Formation energy and mean nearest-neighbour distance of crystals that contain indium: calculated values

The formation energy and mean nearest-neighbour distance of 18 crystals that contain indium are given below. These values come from calculations with PET-OMAD-S+D3(BJ) in UPET 0.3.1. The mean atomic masses require no calculation. They are taken from the formulas.

```
crystal	mean atomic mass (u)	formation energy (eV/atom)	mean nearest-neighbour distance (Å)
InB3P2N2 (Pmm2)	29.7	0.2121	1.637
Sc6InN7 (R-3m)	34.5	-1.8983	2.219
Al3InAs2P2 (Fmm2)	50.9	-0.3551	2.395
ScGa2In3N6 (Cm)	51.1	-0.5210	2.009
Ga5In2P7 (R3m)	56.8	-0.2854	2.356
GaInP2 (Amm2)	61.6	-0.2408	2.390
AlInAsP (Pm)	61.9	-0.2615	2.424
AlInAsP (I2_12_12_1)	61.9	-0.2852	2.419
AlIn3As2P2 (Fmm2)	72.9	-0.2084	2.444
AlInSbP (Pm)	73.6	-0.1066	2.488
In3AsP2 (Imm2)	80.2	-0.1426	2.534
In2AsP (R3m)	83.9	-0.1341	2.544
AlIn4As5 (R3m)	86.1	-0.1576	2.553
ZnIn2Se4 (Aem2)	87.3	-0.5028	2.497
GaIn3As4 (P-43m)	89.2	-0.1494	2.512
InAlSb2 (R3m)	96.3	0.0024	2.673
In5SbAs4 (R3m)	99.6	-0.0857	2.624
GaIn5Sb6 (P3m1)	114.5	0.0128	2.744
```

Next we compare the mean nearest-neighbour distance with the mean atomic mass. Crystals with a larger mean nearest-neighbour distance mostly have a higher mean atomic mass as well. Al3InAs2P2 and Ga5In2P7 run against this tendency. Although Al3InAs2P2 has the larger mean nearest-neighbour distance (2.395 Å, compared with 2.356 Å for Ga5In2P7), its mean atomic mass of 50.9 u is lower than the 56.8 u of Ga5In2P7. Of all the crystals, GaIn5Sb6 has the largest mean nearest-neighbour distance, with 2.744 Å. At the other end stands InB3P2N2, with 1.637 Å.